# Calculated formation energy and volume per atom of crystals of space group R3m

Each row of the table is one of 18 crystals of space group R3m. The columns give the formation energy and volume per atom. These are results of MACE-MPA-0 calculations in MACE 0.3.16.

```
crystal      formation energy (eV/atom)  volume per atom (Å³)
MgZn2Cd2Te5                       −0.56                  33.5
HgZnTe2                           −0.32                  33.3
SnPbTeSe                          −0.43                  31.7
In5Sb2AsP2                        −0.15                  30.9
CdPbTeSe                          −0.44                  29.4
In4CdAs4S                         −0.32                  29.1
Al3Ga2Sb4As                       −0.20                  28.5
Al3In2As3P2                       −0.38                  24.4
Zn2SeS                            −0.76                  22.0
ScTaPd2Sn2                        −0.51                  20.8
BaMgSO                            −1.92                  20.3
LiYNCl                            −1.58                  16.6
HfNbSiC                           −0.62                  15.0
NaLiNb2O6                         −2.56                  13.1
Li2ZrAlBO6                        −2.60                  12.7
ZnO                               −1.57                  12.4
Ta4C3                             −0.62                  12.3
Zn3Ga2O6                          −1.74                  11.6
```

As a rule, a higher formation energy goes with a larger volume per atom in this table. Not every pair follows the trend. For Al3Ga2Sb4As, the formation energy is −0.20 eV/atom and the volume per atom is 28.5 Å³. For MgZn2Cd2Te5, they are −0.56 eV/atom and 33.5 Å³. So Al3Ga2Sb4As has the higher formation energy but the smaller volume per atom. The largest volume per atom in the table belongs to MgZn2Cd2Te5, at 33.5 Å³. The smallest belongs to Zn3Ga2O6, at 11.6 Å³.

Calculations of this kind do not show whether all of these crystals can be made. Some of them exist only on paper.